Using VASP and the r2SCAN method, we computed the minimum direct gaps for 8 crystals of space group R-3m, and the table gathers them in one place. These calculations start from structures that had already been relaxed, using PBE rather than the method applied here. Unlike the other columns, the mean atomic mass requires no calculation of the crystal. The formula alone fixes it.

| crystal | mean atomic mass (u) | minimum direct gap (eV) |
|---|---|---|
| InCuO2 | 52.59 | 1.03 |
| Ca2TeO | 55.94 | 1.06 |
| AgBiO2 | 87.21 | 1.32 |
| Sr2TeO | 79.71 | 1.56 |
| Ba2TeO | 104.56 | 1.88 |
| Sc3InN4 | 38.21 | 2.06 |
| HfSnO4 | 60.20 | 3.26 |
| AlAgO2 | 41.71 | 3.38 |

The largest minimum direct gap belongs to AlAgO2 (3.38 eV), while InCuO2 has the smallest (1.03 eV). There is no evident pattern connecting the minimum direct gap with the mean atomic mass among these crystals. In the series Ca2TeO 1.06 eV, Sr2TeO 1.56 eV, Ba2TeO 1.88 eV, only one element changes, moving down a group of the periodic table, and the minimum direct gap rises at every step.